# Maximum zone-centre phonon frequency without LO shift, mean nearest-neighbour distance, formation energy and band gap of crystals of three elements

The following maximum zone-centre phonon frequency without LO shift, mean nearest-neighbour distance, formation energy and band gap values were obtained from unnamed-code calculations with r2SCAN. The set comprised 14 crystals of three elements.

```
crystal,"max. phonon at Γ, no LO shift (cm⁻¹)",mean nearest-neighbour distance (Å),formation energy (eV/atom),band gap (eV)
MnCoF6 (R-3),580,1.8419,-2.55,0.8
Zr2N2O (P2_1/m),683,2.0816,-2.31,1.4
NaMgF3 (cubic perovskite),561,2.1047,-3.46,7.1
Sc3In2N5 (C2/m),594,2.2463,-1.25,1.8
Cs2Ge2O3 (R-3m),642,2.2486,-1.50,1.5
AuSi2P3 (Imm2),524,2.2597,-0.18,0.0
ZrNbC2 (R-3m),682,2.2769,-0.91,0.0
Cs2ZrF6 (Fm-3m),575,2.2934,-3.66,7.9
Ga5Sb2As3 (Imm2),260,2.4887,-0.34,0.3
Ti2SeS (P-6m2),316,2.5120,-1.41,0.0
Cd2PCl (R3m),306,2.5373,-0.50,0.0
Th2SeN2 (I4/mmm),568,2.5584,-2.17,2.3
CaMg3Se4 (Cm),303,2.5989,-1.58,3.2
In5Sb3P2 (R3m),306,2.6699,-0.24,0.0
```

As a rule, where the mean nearest-neighbour distance was larger, the maximum zone-centre phonon frequency without LO shift was lower. The trend did not hold for ZrNbC2 compared with NaMgF3. Although ZrNbC2 had the larger mean nearest-neighbour distance (2.2769 Å versus 2.1047 Å), its maximum zone-centre phonon frequency without LO shift (682 cm⁻¹) was higher than that of NaMgF3 (561 cm⁻¹).